Computed density of states near the Fermi level, density, volume per atom and formation energy of crystals of space group P6_3/mmc

Each row is one of 19 crystals of space group P6_3/mmc. The columns hold the density of states near the Fermi level, density, volume per atom and formation energy. We calculated them in VASP with PBEsol.

\begin{tabular}{lrrrr}
\hline
crystal & DOS within 0.2 eV of the Fermi level (states/eV per atom) & density (g/cm³) & volume per atom (Å³) & formation energy (eV/atom) \\
\hline
LiC & 0.45 & 1.44 & 10.96 & 2.126 \\
Mg3Zn & 0.35 & 2.95 & 19.48 & -0.031 \\
NiSi & 0.48 & 4.82 & 14.96 & -0.043 \\
Zr2Al & 0.92 & 5.80 & 19.99 & -0.370 \\
Ga2CS & 0.17 & 5.87 & 12.98 & 0.261 \\
Ti3Sn & 1.03 & 6.28 & 17.34 & -0.354 \\
ScMoC2 & 0.62 & 6.30 & 10.86 & -0.453 \\
FeGe & 1.10 & 6.35 & 16.80 & 0.380 \\
YZnSn & 0.45 & 6.96 & 21.72 & -0.603 \\
TiCuAs & 0.46 & 7.08 & 14.56 & -0.413 \\
Cr3Ge & 0.94 & 8.02 & 11.83 & 0.015 \\
InCu3 & 0.31 & 9.28 & 13.66 & -0.011 \\
InNi2 & 0.68 & 9.54 & 13.47 & -0.055 \\
CoPdGe & 0.83 & 10.01 & 13.16 & -0.137 \\
OsB2 & 0.32 & 13.04 & 8.99 & -0.225 \\
Mn3Ir & 1.07 & 13.14 & 11.28 & -0.209 \\
Ru3W & 1.02 & 14.56 & 13.88 & -0.063 \\
Rh3W & 0.73 & 14.75 & 13.87 & -0.300 \\
CuAu2 & 0.29 & 16.52 & 15.33 & 0.000 \\
\hline
\end{tabular}

Of all crystals here, FeGe has the highest density of states near the Fermi level: 1.10 states/eV per atom. Ga2CS has the lowest density of states near the Fermi level: 0.17 states/eV per atom. There is no clear link between the density of states near the Fermi level and the formation energy here. The mean density of states near the Fermi level is 0.96 states/eV per atom for the 3 crystals that contain germanium. It is 0.58 states/eV per atom for all the others.